For 16 films that contain arsenic, we calculated the minimum direct gap, ionisation energy and mean nearest-neighbour distance with PBE as implemented in VASP 6.6.1.

\begin{tabular}{lrrrrr}
\hline
crystal & crystal structure & film & minimum direct gap (eV) & ionisation energy (eV) & mean nearest-neighbour distance (Å) \\
\hline
ScAsO4(110) & I4\_1/amd & 9.7 Å & 3.174 & 7.87 & 1.79 \\
Al4GaAs2P3(100) & Imm2 & 4.0 Å & 2.134 & 5.78 & 2.33 \\
Ga2InAsP2(100) & Imm2 & 4.0 Å & 1.844 & 5.37 & 2.38 \\
Cd2Si2SbAs3(11-20) & – & 8 Å, Sb at the surface & 0.432 & 4.67 & 2.45 \\
Al6SbAs4P(010) & Cm & 18.4 Å & 1.236 & 5.16 & 2.45 \\
AlAs(110) & zinc blende & 10.1 Å & 1.309 & 5.32 & 2.46 \\
Al5Ga5In5As9P6(010) & – & 10 Å, P at the surface & 0.949 & 5.10 & 2.46 \\
ZnAs(010) & Pbca & 11.0 Å & 1.016 & 4.73 & 2.48 \\
GaInAs2(11-20) & R3m & 4.2 Å & 1.704 & 5.19 & 2.49 \\
AlGaInAs3(010) & Cm & 8.3 Å & 1.222 & 5.08 & 2.50 \\
Ga2In3As5(010) & Cm & 4.2 Å & 1.650 & 5.15 & 2.50 \\
Al4GaSb4As(010) & Cm & 4.3 Å & 1.480 & 5.16 & 2.56 \\
AlIn4As5(11-20) & R3m & 4.3 Å & 1.661 & 5.21 & 2.57 \\
GaIn2SbAs2(11-20) & P3m1 & 4.4 Å & 1.518 & 5.07 & 2.58 \\
Ga2In3Sb2As3(11-20) & R3m & 4.4 Å & 1.500 & 5.04 & 2.58 \\
In2AsP(110) & – & 9 Å, P at the surface & 0.816 & 5.10 & 2.60 \\
\hline
\end{tabular}

- On the whole, the minimum direct gap and the ionisation energy rise together, with a larger minimum direct gap mostly matching a higher ionisation energy.
- The tendency does not hold for Ga2In3As5(010) and AlAs(110). Although Ga2In3As5(010) has a larger minimum direct gap, 1.650 eV compared with 1.309 eV, its ionisation energy of 5.15 eV is lower than the 5.32 eV of AlAs(110).
- GaIn2SbAs2(11-20) and Al6SbAs4P(010) likewise run against the tendency. With 1.518 eV, GaIn2SbAs2(11-20) has a larger minimum direct gap than Al6SbAs4P(010), which has 1.236 eV. Nevertheless, the ionisation energy of GaIn2SbAs2(11-20) is lower: 5.07 eV versus 5.16 eV.